## Crystals of space group Pmma that contain nitrogen: calculated volume per atom and lattice parameter b

Here we have 7 crystals of space group Pmma that contain nitrogen, and for each of them the volume per atom and lattice parameter b as calculated with PBE. The calculations were run in Quantum ESPRESSO.

```
crystal  volume per atom (Å³)  b (Å)
VWN2                     9.49   2.81
WMoN2                   10.14   2.86
TaNbN2                  10.72   2.98
ZrWN2                   11.19   2.97
LaTiNO2                 12.46   3.86
LaHfNO2                 14.28   3.99
LaZrNO2                 14.61   4.00
```

There is a tendency here: where the volume per atom is larger, the lattice parameter b is mostly larger as well. The tendency does not always hold. For ZrWN2 the volume per atom is 11.19 Å³, for TaNbN2 it is 10.72 Å³. The lattice parameter b of ZrWN2 is 2.97 Å, which is smaller than the 2.98 Å of TaNbN2. Consider the series LaTiNO2 12.46 Å³, LaZrNO2 14.61 Å³, LaHfNO2 14.28 Å³. Only one element changes, moving down its group, and the volume per atom does not follow a single direction.

PBE usually gives volumes slightly larger than measured, and so densities that are slightly too low.